**Maximum gap near the Fermi level and outward shift of the neighbours of point defects in crystals that contain sulfur**

The table lists 10 point defects in crystals that contain sulfur with their maximum gap near the Fermi level and outward shift of the neighbours. All values were calculated with PBE in the unnamed code.

| crystal | crystal structure | defect | max. gap near the Fermi level (eV) | mean outward shift of neighbours (Å) |
|---|---|---|---|---|
| GeSeS | – | Ge vacancy, sheet, cell of 47 atoms | 0.4 | 0.0 |
| Pb4TeSeS2 | R3m | Se-on-Te antisite, cell of 32 atoms | 0.4 | −0.1 |
| Cd2SeS | Pm | S-on-Se antisite (site 4 of 4), cell of 32 atoms | 0.8 | −0.1 |
| Rb4Ni3Pd3S8 | C2 | Ni-on-Pd antisite (site 3 of 3), cell of 36 atoms | 1.0 | −0.1 |
| Ga4In2SeS5 | – | Ga vacancy (site 3 of 4), sheet, cell of 35 atoms | 1.1 | −0.7 |
| ZrSO | P4/nmm | S vacancy, cell of 47 atoms | 1.1 | 0.0 |
| Ge2Se3S | C2 | Se vacancy (site 2 of 2), cell of 47 atoms | 1.2 | −0.4 |
| Zn4SeS3 | Amm2 | Zn vacancy (next to 2 S and 2 Se), cell of 47 atoms | 1.6 | −0.1 |
| SnS2 | I-42d | S vacancy, cell of 29 atoms | 1.7 | −0.3 |
| Al2S3 | Cc | S vacancy (site 1 of 3), cell of 29 atoms | 2.7 | 0.0 |

Group the crystals that contain selenium. There are 6 of them, with a mean maximum gap near the Fermi level of 0.9 eV. The others average 1.6 eV. We see no clear link between the maximum gap near the Fermi level and the outward shift of the neighbours in these data.